Scope: 12 crystals of space group I-4m2 that contain nitrogen. Quantities: volume per atom, formation energy and band gap. All were calculated with r2SCAN in VASP 6.6.1.

```
crystal    volume per atom (Å³)  formation energy (eV/atom)  band gap (eV)
B7Sb2N5                    9.35                       -0.17            0.0
Hf2NbMoN4                 10.99                       -1.36            0.0
Hf4CN2                    13.46                       -1.47            0.0
B7As2N5                    7.83                       -0.39            0.5
AlIn2As2N                 21.79                       -0.24            0.0
CaMgNCl                   17.13                       -1.34            1.9
TaMoN                     12.58                       -0.74            0.0
B7P2N5                     7.39                       -0.67            1.0
ScAlIn2N4                 11.39                       -0.75            1.3
TiMoN                     11.93                       -0.92            0.0
In3P2N                    21.92                       -0.16            0.0
Y2ScInN4                  13.44                       -1.50            1.2
```

The volume per atom of In3P2N is the largest in the set (21.92 Å³). The volume per atom of B7P2N5 is the smallest (7.39 Å³). The volume per atom does not follow the band gap in any clear way in this set. Going down the group, with all else fixed, the volume per atom grows steadily: B7P2N5 7.39 Å³, B7As2N5 7.83 Å³, B7Sb2N5 9.35 Å³. For crystals that contain boron (3 of them), the average volume per atom is 8.19 Å³. For the others it is 14.96 Å³.